Point defects in crystals that contain tellurium with their calculated change in volume per atom and maximum atomic spin moment

The change in volume per atom and maximum atomic spin moment of 8 point defects in crystals that contain tellurium are collected here. Each value is the result of a calculation with HSE06 in the unnamed plane-wave code.

```
crystal,crystal structure,defect,change in volume (%),max. spin moment of an atom (μB)
ZnAg2SiTe4,I-4,12.5% Sb,1.3,0.1
Ga2Te5,I4/m,"Pb-doped, cell of 56 atoms",1.2,0.1
MgTe,R3m,"In-doped, cell of 42 atoms",1.1,0.3
AlAgTe2,I-42d,"As-doped, cell of 32 atoms",-1.5,0.3
Ga2TeS2,I4_1md,"Sb-doped, cell of 40 atoms",0.0,0.4
Ga2Te3,I4_1md,"As-doped, cell of 30 atoms",-0.5,0.5
ZnTe,zinc blende,"Ir-doped, cell of 32 atoms",-0.2,1.6
GeTe,R3m,"Nb-doped, cell of 54 atoms",-0.6,2.1
```

In most pairs of crystals, the one with the larger maximum atomic spin moment has the smaller change in volume per atom. Ir-doped ZnTe and As-doped AlAgTe2 go against this. Although Ir-doped ZnTe has the larger maximum atomic spin moment of the two (1.6 μB and 0.3 μB), its change in volume per atom of -0.2 % is larger than the -1.5 % of As-doped AlAgTe2. The change in volume per atom ranges from -1.5 % for As-doped AlAgTe2 to 1.3 % for ZnAg2SiTe4 with 12.5% Sb.